The following table gives the maximum shift of a host atom and outward shift of the neighbours of 7 indium vacancies in crystals that contain carbon. The values are results of MACE-MPA-0 calculations carried out in MACE.

| crystal | crystal structure | defect | max. shift of a host atom (Å) | mean outward shift of neighbours (Å) |
|---|---|---|---|---|
| Hf2InC | P6_3/mmc | In vacancy, cell of 31 atoms | 0.015 | 0.0 |
| Nb2InC | P6_3/mmc | In vacancy, cell of 31 atoms | 0.024 | 0.0 |
| VInC2 | P3m1 | In vacancy, cell of 35 atoms | 0.099 | 0.1 |
| Y3InC | Pm-3m | In vacancy, cell of 34 atoms | 0.106 | 0.1 |
| In2CO | R3m | In vacancy (next to 1 C and 3 O), cell of 27 atoms | 0.510 | 0.4 |
| In2CS | R3m | In vacancy (4-fold site), cell of 27 atoms | 0.438 | 0.4 |
| In2TeC | R3m | In vacancy (3-fold site), cell of 27 atoms | 0.445 | 0.4 |

The maximum shift of a host atom ranges from 0.015 Å for the In vacancy in Hf2InC to 0.510 Å for the In vacancy in In2CO. On the whole, the outward shift of the neighbours is larger where the maximum shift of a host atom is larger.